# Elastic constant C11, elastic constant C44, longitudinal speed of sound and lattice parameter a across crystals of the Cu3Au type that contain silver

The table lists the elastic constant C11, elastic constant C44, longitudinal speed of sound and lattice parameter a of 11 crystals of the Cu3Au type that contain silver, calculated with EAM in LAMMPS.

```
crystal  C11 (GPa)  C44 (GPa)  longitudinal speed of sound (km/s)   a (Å)
Cu3Ag        180.0         75                                 4.8  3.7582
AgPt3        316.7         84                                 4.2  3.9202
CoAg3        161.7         68                                 4.3  3.9688
Ag3Pt        174.9         64                                 3.8  3.9942
FeAg3        169.0         66                                 4.4  3.9999
CuAg3        147.0         57                                 4.1  4.0020
Al3Ag        123.9         33                                 5.3  4.0571
AgAu3        179.2         49                                 3.4  4.0658
Ag3Au        137.3         52                                 3.5  4.0667
Ti3Ag        120.1         51                                 4.9  4.1593
MgAg3         96.7         36                                 3.8  4.1733
```

The lattice parameter a and the elastic constant C11 mostly move in opposite directions across the table. The trend fails for AgAu3 against CoAg3: AgAu3 leads in lattice parameter a (4.0658 Å against 3.9688 Å), but its elastic constant C11 is higher (179.2 GPa against 161.7 GPa).